### Computed ionisation energy, electron affinity and minimum direct gap for films with (110) faces

We worked through 12 films with (110) faces in VASP, computing the ionisation energy, electron affinity and minimum direct gap of each with r2SCAN, and the results went into the table below. We did not relax the structures in these runs. That had been done beforehand with PBEsol.

| crystal | crystal structure | film | ionisation energy (eV) | electron affinity (eV) | minimum direct gap (eV) |
|---|---|---|---|---|---|
| NaC(110) | I4_1/acd | 11.8 Å | 5.2 | 1.7 | 3.50 |
| MgO(110) | rock salt | 8.9 Å | 4.8 | 2.2 | 2.61 |
| Li4PC2N3(110) | Amm2 | 8.0 Å | 5.1 | 1.7 | 3.37 |
| GeS2(110) | I-42d | 7.9 Å | 6.9 | 4.6 | 2.28 |
| SiGe7(110) | C2/m | 13.0 Å, H-capped | 4.6 | 3.7 | 0.85 |
| HfPtSn2Te8(110) | – | 11 Å, Hf at the surface | 5.1 | 4.7 | 0.41 |
| GaSb(110) | zinc blende | 4.3 Å | 5.0 | 3.9 | 1.52 |
| GaAs(110) | zinc blende | 10.1 Å | 5.2 | 4.1 | 1.42 |
| CdO(110) | zinc blende | 9.0 Å | 5.8 | 5.1 | 0.75 |
| TiSnS4(110) | Imma | 12.5 Å | 6.3 | 5.5 | 0.83 |
| CaTe(110) | – | 9 Å, Ca at the surface | 4.6 | 2.7 | 2.16 |
| SiGe(110) | zinc blende | 5.9 Å, H-capped | 4.9 | 3.1 | 1.78 |

Crystals whose minimum direct gap was larger usually had an electron affinity that was smaller, with some exceptions. An exception we marked was GeS2(110). Its minimum direct gap of 2.28 eV was larger than the 0.85 eV of SiGe7(110), but its electron affinity of 4.6 eV came out larger than the 3.7 eV of SiGe7(110). The largest minimum direct gap in the table belonged to NaC(110) (3.50 eV), and the smallest minimum direct gap belonged to HfPtSn2Te8(110) (0.41 eV).